## Lattice parameter a and phonon-limited resistivity at 300 K across crystals of space group Pnnm that contain carbon

For 7 crystals of space group Pnnm that contain carbon, the lattice parameter a and phonon-limited resistivity at 300 K were calculated with PBEsol using the unnamed code, and the results are collected below.

| crystal | a (Å) | resistivity from phonons at 300 K (μΩ cm) |
|---|---|---|
| Zr2CN | 5.50 | 40.54 |
| Hf2CN | 5.45 | 33.01 |
| Ti2CN | 5.07 | 50.56 |
| Nb2C | 4.90 | 18.67 |
| Ta2C | 4.89 | 21.28 |
| W2C | 4.68 | 19.35 |
| Mo2C | 4.68 | 18.86 |

Crystals with a larger lattice parameter a mostly have a higher phonon-limited resistivity at 300 K as well. Nb2C does not fit this tendency. Its lattice parameter a is larger than that of W2C (4.90 Å against 4.68 Å), yet its phonon-limited resistivity at 300 K is lower (18.67 μΩ cm against 19.35 μΩ cm). Splitting the table helps here: 3 crystals contain nitrogen, with a mean lattice parameter a of 5.34 Å, against 4.79 Å for the others. In the series Ti2CN 5.07 Å, Zr2CN 5.50 Å, Hf2CN 5.45 Å, only one element changes, moving down its group, but the lattice parameter a follows no single direction.